For this comparison I took 6 crystals with the spinel structure that contain oxygen and calculated their effective hole mass, effective electron mass and band gap with PBE, using FLEUR.

| crystal | hole mass (mₑ) | electron mass (mₑ) | band gap (eV) |
|---|---|---|---|
| CaRh2O4 | 2.31 | 1.01 | 1.20 |
| MgRh2O4 | 2.97 | 0.61 | 1.09 |
| CdRh2O4 | 2.60 | 0.53 | 0.77 |
| ZnRh2O4 | 2.35 | 0.51 | 0.86 |
| Sc2ZnO4 | 0.96 | 0.43 | 2.99 |
| Mg2ZrO4 | 1.73 | 0.40 | 4.52 |

Of all the crystals in the table, MgRh2O4 has the largest effective hole mass, 2.97 mₑ. The smallest effective hole mass, 0.96 mₑ, belongs to Sc2ZnO4. Crystals with a larger band gap mostly turn out to have a smaller effective hole mass. The tendency does not hold for MgRh2O4 compared with CdRh2O4. Although the band gap of MgRh2O4 is larger (1.09 eV against 0.77 eV), its effective hole mass, 2.97 mₑ, is larger than the 2.60 mₑ of CdRh2O4.